Below are 12 crystals that contain aluminium with their formation energy, volume per atom, minimum direct gap and density, all computed with PBEsol using VASP.

| crystal | structure | formation energy (eV/atom) | volume per atom (Å³) | minimum direct gap (eV) | density (g/cm³) |
|---|---|---|---|---|---|
| KAlGeO4 | P31c | −2.336 | 15.38 | 3.80 | 3.1 |
| Al3SbP2 | I-4m2 | −0.360 | 23.12 | 1.11 | 3.2 |
| Li2AlGaO4 | Pc | −2.450 | 10.45 | 4.04 | 3.5 |
| Al3Sb2As | I-4m2 | −0.190 | 27.09 | 0.87 | 4.1 |
| YAl3N4 | Pm-3m | −1.084 | 10.30 | 1.46 | 4.6 |
| Al2Ga2SbAs3 | Fmm2 | −0.288 | 24.24 | 0.65 | 4.6 |
| Sc6AlInN8 | C2/m | −1.655 | 11.06 | 0.49 | 4.9 |
| AlGa7As8 | P-4m2 | −0.326 | 22.73 | 0.57 | 5.1 |
| SrZrAl2O6 | Imm2 | −3.176 | 10.28 | 3.47 | 5.3 |
| GaAlN2 | I4_1/amd | −0.775 | 8.86 | 2.20 | 5.8 |
| Al2In5N7 | C2 | −0.417 | 13.85 | 0.54 | 6.2 |
| ZrAl2PbO6 | Imm2 | −2.714 | 10.50 | 3.10 | 7.1 |

On the whole, the volume per atom is larger for crystals whose formation energy is higher. The tendency fails for GaAlN2 compared with ZrAl2PbO6. Its formation energy is higher (−0.775 eV/atom against −2.714 eV/atom), but its volume per atom is smaller (8.86 Å³ against 10.50 Å³). The formation energy is highest for Al3Sb2As (−0.190 eV/atom) and lowest for SrZrAl2O6 (−3.176 eV/atom). If the table is split, the 4 crystals that contain oxygen come to a mean formation energy of −2.669 eV/atom, the rest to −0.637 eV/atom.